Computed density, mean nearest-neighbour distance and band gap across crystals that contain indium

Here are calculated values for 12 crystals that contain indium, covering density, mean nearest-neighbour distance and band gap, obtained with r2SCAN+rVV10 using the unnamed plane-wave code.

```
crystal,structure,density (g/cm³),mean nearest-neighbour distance (Å),band gap (eV)
YIn3O6,R3,6.72,2.137,2.604
ScIn2Cu3O6,C2/m,5.86,1.906,1.400
InAgS2,Pna2_1,4.91,2.483,0.931
YSc7In4N12,I4mm,5.93,2.247,0.743
ScInN2,P-6m2,5.58,2.152,0.621
Y2InN3,P4/mmm,6.63,2.373,0.615
GaIn2N3,Cmc2_1,6.77,2.047,0.494
In4Se3S3,P2/m,5.41,2.616,0.488
GaInAs2,P3m1,5.49,2.509,0.221
InAg4,P-6m2,9.96,2.893,0.000
In2Co,Fddd,8.99,2.645,0.000
InNi,CsCl type,9.66,2.685,0.000
```

On the whole, a larger band gap goes along with a smaller mean nearest-neighbour distance in this set. This does not hold for InAgS2 and GaIn2N3: the band gap of InAgS2 is larger (0.931 eV compared with 0.494 eV), but its mean nearest-neighbour distance is larger, 2.483 Å against 2.047 Å. InAg4 has the largest mean nearest-neighbour distance in the table at 2.893 Å, while ScIn2Cu3O6 has the smallest at 1.906 Å. GaIn2N3 and In4Se3S3 are close in band gap (0.494 eV compared with 0.488 eV) while their mean nearest-neighbour distance values, 2.047 Å and 2.616 Å, are well apart.